## Calculated minimum optical phonon frequency, transverse speed of sound and mean nearest-neighbour distance of crystals of two elements

For 9 crystals of two elements, the minimum optical phonon frequency, transverse speed of sound and mean nearest-neighbour distance were calculated with PBEsol using VASP 6.6.1 and are given below.

| crystal | structure | min. optical phonon at Γ (cm⁻¹) | transverse speed of sound (km/s) | mean nearest-neighbour distance (Å) |
|---|---|---|---|---|
| CrB | Cmcm | 285 | 6.1 | 1.9530 |
| NbRh3 | Cu3Au type | 157 | 3.8 | 2.7181 |
| Si9Ge | I-4 | 147 | 4.8 | 2.3572 |
| VAu2 | Immm | 117 | 1.8 | 2.7471 |
| TiRu2 | Cmmm | 106 | 2.8 | 2.6253 |
| AlAg | I4_1/amd | 104 | 1.4 | 2.8125 |
| AuF | I4_1/amd | 48 | 0.9 | 2.0666 |
| BaIn3 | Cu3Au type | 45 | 1.9 | 3.4725 |
| HgSe | wurtzite | 20 | 1.3 | 2.6596 |

As a rule, crystals whose transverse speed of sound is higher also have a higher minimum optical phonon frequency. The tendency is not followed by BaIn3 and AlAg. Although the transverse speed of sound of BaIn3 is higher (1.9 km/s against 1.4 km/s), its minimum optical phonon frequency is lower than that of AlAg (45 cm⁻¹ against 104 cm⁻¹). The minimum optical phonon frequency ranges from 20 cm⁻¹ for HgSe to 285 cm⁻¹ for CrB.